The work function, surface energy and density of states near the Fermi level of films with (101) faces

Using GPAW with PBEsol, the work function, surface energy and density of states near the Fermi level were computed for 9 films with (101) faces. The table below summarises the results.

```
crystal        crystal structure    film  work function (eV)  surface energy (J/m²)  DOS within 0.2 eV of the Fermi level (states/eV per atom)
Ni2B(101)                 I4/mcm   8.0 Å                4.97                   2.66                                                       0.62
LaMn2Si2(101)             I4/mmm   3.7 Å                4.72                   2.03                                                       0.85
FeGe2(101)                I4/mcm   3.7 Å                4.54                   1.34                                                       0.68
TiSb2(101)                I4/mcm   4.3 Å                4.53                   1.09                                                       0.94
TlNi2Se2(101)             I4/mmm   3.7 Å                4.52                   0.50                                                       0.77
SrNi2As2(101)             I4/mmm  11.4 Å                4.49                   0.90                                                       0.61
LaNi2As2(101)             I4/mmm   3.8 Å                4.49                   1.09                                                       0.69
BaNi2As2(101)             I4/mmm   7.7 Å                4.05                   0.76                                                       0.68
Ta2Si(101)                I4/mcm   5.8 Å                3.99                   2.86                                                       0.87
```

The density of states near the Fermi level ranged from 0.61 states/eV per atom for SrNi2As2(101) to 0.94 states/eV per atom for TiSb2(101). The values did not reveal any clear connection between the density of states near the Fermi level and the surface energy.